Runs in the unnamed plane-wave code with PBEsol gave the longitudinal speed of sound, elastic constant C12 and elastic constant C11 of the 9 crystals of space group R-3m listed in the table.

```
crystal     longitudinal speed of sound (km/s)  C12 (GPa)  C11 (GPa)
NiAg                                       4.9      123.2     266.88
Sc2AlInN4                                  8.3      133.5     408.67
SiC4                                      14.0      112.6     652.71
Ca3La3CdPb                                 3.2       22.7      58.83
TiTaAl2Ru4                                 6.2      167.5     393.39
Sc2AlIn2N5                                 7.7      132.1     387.76
Ta2Al3Cu                                   6.0       78.0     333.74
ZrNiSi4                                    7.2      106.1     222.46
SiSn4                                      3.9       34.4      81.14
```

The longitudinal speed of sound was highest for SiC4 (14.0 km/s) and lowest for Ca3La3CdPb (3.2 km/s). The table showed a tendency for the longitudinal speed of sound to be higher in crystals whose elastic constant C11 was higher. Against this tendency, the longitudinal speed of sound of Ta2Al3Cu (6.0 km/s) was lower than that of ZrNiSi4 (7.2 km/s), even though Ta2Al3Cu had the higher elastic constant C11 (333.74 GPa against 222.46 GPa).